# Crystals of three elements: calculated minimum direct gaps

The table below lists the minimum direct gaps of 8 crystals of three elements, calculated at the HSE06@PBE level with GPAW 26.7.0. Prior to these calculations, all structures were relaxed with PBEsol. The mean atomic mass requires no calculation, as it is fixed by the chemical formula.

```
crystal      structure  mean atomic mass (u)  minimum direct gap (eV)
Sb3Se4Br          C2/m                  95.1                      1.3
LiPt2S3           R-3m                  82.2                      1.6
HfPtGe    half-Heusler                 148.7                      2.0
Zn3CdSe4         P-43m                  78.1                      2.0
MgZn5Se6            R3                  68.8                      2.5
LiInSe2         Pna2_1                  69.9                      2.5
YAl7N8            Cmmm                  24.4                      4.6
NbBiO4            Pnna                  61.0                      4.6
```

The 4 crystals that contain selenium have a mean minimum direct gap of 2.1 eV, while the remaining ones average 3.2 eV. Across the table, the mean atomic mass generally runs opposite to the minimum direct gap: where the minimum direct gap is larger, the mean atomic mass is usually lower. This trend does not hold for every pair, however. Of HfPtGe and LiPt2S3, HfPtGe has the larger minimum direct gap (2.0 eV against 1.6 eV), yet its mean atomic mass (148.7 u) is higher than that of LiPt2S3 (82.2 u).